## Computed Fermi velocity, density of states near the Fermi level, product of resistivity and mean free path and Drude plasma energy of selected crystals of two elements

Table contents: Fermi velocity, density of states near the Fermi level, product of resistivity and mean free path and Drude plasma energy of 8 crystals of two elements, from LDA calculations performed with FLEUR MaX-R8.1. Geometries were taken from a preceding r2SCAN relaxation.

| crystal | structure | mean Fermi velocity (×10⁵ m/s) | DOS within 0.2 eV of the Fermi level (states/eV per atom) | resistivity × mean free path (×10⁻¹⁶ Ω m²) | Drude plasma energy (eV) |
|---|---|---|---|---|---|
| RhIr | R-3m | 6.07 | 1.1 | 3.6 | 9.75 |
| PtIr | R-3m | 4.79 | 1.3 | 4.2 | 8.44 |
| IrW | P4/mmm | 7.88 | 0.4 | 8.0 | 7.35 |
| RhW | P4/mmm | 7.52 | 0.5 | 7.7 | 7.19 |
| TaAu | P4/mmm | 5.99 | 0.7 | 7.5 | 6.81 |
| TaPt | P4/mmm | 6.19 | 0.6 | 8.4 | 6.51 |
| AgPd | R-3m | 6.43 | 0.5 | 9.1 | 6.29 |
| AuPd | R-3m | 4.71 | 0.7 | 9.1 | 5.97 |

The data show a general trend of Drude plasma energy falling with increasing product of resistivity and mean free path. Compared with TaAu, IrW has a larger product of resistivity and mean free path (8.0 ×10⁻¹⁶ Ω m² against 7.5 ×10⁻¹⁶ Ω m²), while its Drude plasma energy is higher (7.35 eV against 6.81 eV). Mean product of resistivity and mean free path: 5.3 ×10⁻¹⁶ Ω m² for the 3 crystals that contain iridium, 8.4 ×10⁻¹⁶ Ω m² for the rest.